### A table of lattice parameter a, elastic constant C33 and elastic constant C11 for crystals of space group P3m1 that contain sulfur

In this example we computed the lattice parameter a, elastic constant C33 and elastic constant C11 of 11 crystals of space group P3m1 that contain sulfur. Every calculation used PBE and was run in the unnamed plane-wave code. These results did not show whether each of the crystals can be made in practice, and some of them exist only on paper.

| crystal | a (Å) | C33 (GPa) | C11 (GPa) |
|---|---|---|---|
| Hg3TeS2 | 4.39 | 74 | 63.82 |
| CdHg2S3 | 4.22 | 83 | 78.71 |
| CdHgS2 | 4.22 | 84 | 75.52 |
| MgCdS2 | 4.12 | 86 | 80.07 |
| Mg3ZnHg2S6 | 4.07 | 93 | 79.69 |
| Zn2Hg2SeS3 | 4.06 | 109 | 76.25 |
| MgZnSeS | 4.03 | 102 | 82.52 |
| CdZnS2 | 4.01 | 114 | 87.00 |
| Zn3HgSeS3 | 3.98 | 118 | 92.17 |
| Be3HgSeS3 | 3.65 | 183 | 119.49 |
| CaTiSO2 | 3.59 | 180 | 155.64 |

The lattice parameter a was largest for Hg3TeS2 at 4.39 Å and smallest for CaTiSO2 at 3.59 Å. As a rule, a larger lattice parameter a went along with a lower elastic constant C33 in this table. The rule was a tendency, and it had exceptions. The trend breaks for Zn2Hg2SeS3 and MgZnSeS. Although the lattice parameter a of Zn2Hg2SeS3 is larger (4.06 Å, compared with 4.03 Å for MgZnSeS), the elastic constant C33 of Zn2Hg2SeS3 is higher (109 GPa, compared with 102 GPa).